# Crystals that contain calcium: calculated mean nearest-neighbour distance, elastic constant C11 and formation energy

Listed below are 16 crystals that contain calcium together with their mean nearest-neighbour distance, elastic constant C11 and formation energy. These values were obtained from PET-OMat-S calculations in UPET.

```
crystal       structure  mean nearest-neighbour distance (Å)  C11 (GPa)  formation energy (eV/atom)
CaY2Ge2          P4/mbm                                 2.87        106                      -0.746
CaMnPb           P4/nmm                                 3.02         74                      -0.114
CaCu4Sb12          Im-3                                 2.75         90                      -0.022
SrCaLi2H6        P4/mmm                                 2.00        110                      -0.508
SrCaCu2Sb2        P-3m1                                 2.85        121                      -0.673
CaP2C              R-3m                                 1.98         37                      -0.072
SrCa2As2          P-3m1                                 3.01         67                      -1.167
CaAl2SiPb          P3m1                                 2.68         69                      -0.137
CaHfNi10         P6/mmm                                 2.46        251                      -0.189
CaYbMg4           P-6m2                                 3.18         63                      -0.053
Ca3Gd2Mg3          R-3m                                 3.25         50                       0.031
Ca3SeS2           P-3m1                                 2.89         99                      -2.108
CaCoNiGe2         I-4m2                                 2.51        138                      -0.487
CaCdCu4Sn2S8      P-42m                                 2.39         79                      -0.569
Ca4GeBr4          P-43m                                 2.95         40                      -1.422
CaTiB4C4           P4/m                                 1.73        503                      -0.240
```

The formation energy ranges from -2.108 eV/atom for Ca3SeS2 to 0.031 eV/atom for Ca3Gd2Mg3. From these data, no systematic connection between formation energy and elastic constant C11 can be identified.